### Calculated electron affinity and ionisation energy of sheets that contain tungsten

For this report I calculated the electron affinity and ionisation energy of 13 sheets that contain tungsten with HSE06@PBE, using GPAW 26.7.0, and the results are collected in the table. For the geometry of each crystal I used structures relaxed earlier with PBE+D3(BJ).

| crystal | form | electron affinity (eV) | ionisation energy (eV) |
|---|---|---|---|
| Au2WS4 | single layer | 3.63 | 5.47 |
| WS2 | parallel, S over S | 3.52 | 5.73 |
| WMoSe4 | 4 layers | 3.66 | 5.01 |
| ZnWO4 | 2 layers | 3.67 | 8.91 |
| WMo2Se2S4 | single layer | 3.45 | 5.75 |
| WMoS4 | 3 layers | 3.82 | 5.41 |
| W2SeS3 | single layer | 3.31 | 5.71 |
| W2TeSe3 | 2 layers | 3.13 | 4.62 |
| WSeS | 3 layers | 3.57 | 5.12 |
| W2Se3S | 2 layers | 3.61 | 5.42 |
| WSe2 | 5 layers | 3.55 | 4.95 |
| W2MoSe2S4 | single layer | 3.37 | 5.70 |
| WTeS | single layer | 3.16 | 4.96 |

I also checked whether the ionisation energy depends on the electron affinity, but the values in the table show no clear link. The electron affinity is almost equal for WMoSe4 (3.66 eV) and ZnWO4 (3.67 eV). Their ionisation energy, however, differs clearly: 5.01 eV for WMoSe4 and 8.91 eV for ZnWO4.